Summary of band gaps for crystals that contain oxygen

Listed are 17 crystals that contain oxygen with their band gaps, as calculated by revTPSS in VASP. The crystal structures had been relaxed beforehand with PBEsol. The column of mean atomic mass is derived from the chemical formula alone.

| crystal | structure | band gap (eV) | mean atomic mass (u) |
|---|---|---|---|
| ScPb2SbO6 | Fm-3m | 2.73 | 67.71 |
| ScNbPb2O6 | P4/mmm | 1.35 | 64.83 |
| Ba2HfTiO6 | Pmm2 | 2.45 | 59.70 |
| NbWO4 | Cmmm | 0.00 | 56.79 |
| ZrHfO4 | P2_1/c | 3.89 | 55.62 |
| ZrHfO4 | P4/mmm | 3.46 | 55.62 |
| BaTi2PbO6 | Pmm2 | 2.05 | 53.63 |
| MgCd3O4 | P3m1 | 0.00 | 53.19 |
| Ba2NbFeO6 | P4/mmm | 0.00 | 51.94 |
| TaAlO4 | C2/c | 3.30 | 45.32 |
| La2ScAlO6 | P4/mmm | 2.87 | 44.58 |
| Li2SiPbO4 | P3_121 | 3.04 | 39.15 |
| SnSiO4 | Cmmm | 2.28 | 35.13 |
| Ni2CuO4 | spinel | 0.00 | 34.99 |
| SrCaTi2O6 | P4/mmm | 1.99 | 31.94 |
| SiP2O7 | P6_3/m | 6.32 | 20.20 |
| CaLi2SiO4 | P3_121 | 5.02 | 18.25 |

For the crystals listed, the band gap shows no clear dependence on the mean atomic mass.